### Point defects in crystals that contain oxygen: maximum gap near the Fermi level and distance to the site's neighbours

The values in this table are calculated maximum gap near the Fermi level and distance to the site's neighbours for 14 point defects in crystals that contain oxygen, obtained with TPSS as implemented in VASP 6.6.1.

| crystal | crystal structure | defect | max. gap near the Fermi level (eV) | mean distance to neighbours (Å) |
|---|---|---|---|---|
| MgZn7O8 | P3m1 | In-doped, cell of 48 atoms | 0.50 | 2.1170 |
| Mg2Zn3O5 | R3m | F-doped, cell of 30 atoms | 1.08 | 2.1971 |
| SrCu2O2 | I4_1/amd | 25% N | 1.16 | 1.8242 |
| Ta2O5 | Cmmm | 25% Mo | 1.24 | 1.9801 |
| MgZnO2 | C2/m | In-doped, cell of 36 atoms | 1.87 | 2.2094 |
| SrTiO3 | cubic perovskite | Lu-doped, cell of 40 atoms | 2.10 | 2.6806 |
| Hf2TiVO8 | Pm | In-doped, cell of 24 atoms | 2.11 | 2.1298 |
| Ba2ZrPbO6 | Fm-3m | Rb-doped, cell of 40 atoms | 2.23 | 3.1025 |
| HfO2 | I4_1/amd | Pd-doped, cell of 30 atoms | 2.26 | 2.0380 |
| Si2GeSnO8 | Immm | Ta-doped, cell of 48 atoms | 2.32 | 2.0004 |
| LuScTi2O7 | C2 | 25% V | 2.40 | 1.8265 |
| HfSiO4 | Cmmm | 12.5% Cl | 2.65 | 2.4035 |
| Al2SiO5 | Pnnm | Sn-doped, cell of 32 atoms | 2.90 | 2.1148 |
| HfGeO4 | I4_1/a | 25% Al | 4.03 | 1.8087 |

The distance to the site's neighbours and the maximum gap near the Fermi level show no clear relation in this table. HfGeO4 with 25% Al has the largest maximum gap near the Fermi level, 4.03 eV, while In-doped MgZn7O8 has the smallest, 0.50 eV.